Table of volume per atom and formation energy for crystals that contain arsenic

Listed are 17 crystals that contain arsenic with their volume per atom and formation energy, as calculated with PW91 in SIESTA.

```
crystal,structure,volume per atom (Å³),formation energy (eV/atom)
B2AsN,P-4m2,9.761,-0.06
Al4Ga3As2N5,R3m,14.049,-0.90
AlGaAsN,P3m1,17.344,-0.34
ScGaAs2,R-3m,20.718,-0.56
Zn3As2,Pn-3m,21.211,0.10
Al3AsP2,Imm2,22.041,-0.63
BaPd2As2,P4/mmm,22.601,-0.79
Sr3Zn6SbAs5,P31m,23.889,-0.65
Cu2AuAsSe4,P-42m,24.031,0.04
GaInAsP,R3m,25.565,-0.27
Sr3Zn6Sb5As,P31m,27.173,-0.50
In2AsP,R3m,28.388,-0.25
Al4Ga3Sb5As2,R3m,28.642,-0.24
In4As3P,Cm,29.017,-0.25
CaCdAsCl,P-6m2,29.348,-1.17
Y2BeAs2Te,P-6m2,29.613,-0.86
Hg2AsBr,R3m,31.100,-0.33
```

The largest volume per atom, 31.100 Å³, belongs to Hg2AsBr, the smallest, 9.761 Å³, to B2AsN. Across the table, volume per atom does not follow formation energy in any evident way. For the 3 crystals that contain nitrogen, the mean volume per atom is 13.718 Å³, against 25.953 Å³ for the others.